The table below lists the mean nearest-neighbour distance and elastic constant C33 of 12 crystals of space group P4/mmm that contain silicon, calculated with PET-OMat-S in UPET.

```
crystal	mean nearest-neighbour distance (Å)	C33 (GPa)
CoRuSi4	2.35	195.0
FeSi2	2.35	451.0
Co2PtSi3	2.46	231.3
Zn4Ni5Si	2.47	170.0
ZrHfSiC	2.52	316.4
Fe6SiGe	2.53	211.0
Mn2AuSi	2.54	120.0
Ru3WSi2	2.54	421.3
VW2MoSi8	2.58	433.4
Fe2Ni2Pd5Si	2.61	194.4
Ta3Si5	2.75	236.9
ZrPdSi2	2.78	217.1
```

Across the table, the elastic constant C33 gave no clear indication of the mean nearest-neighbour distance. The elastic constant C33 ranged from 120.0 GPa for Mn2AuSi to 451.0 GPa for FeSi2.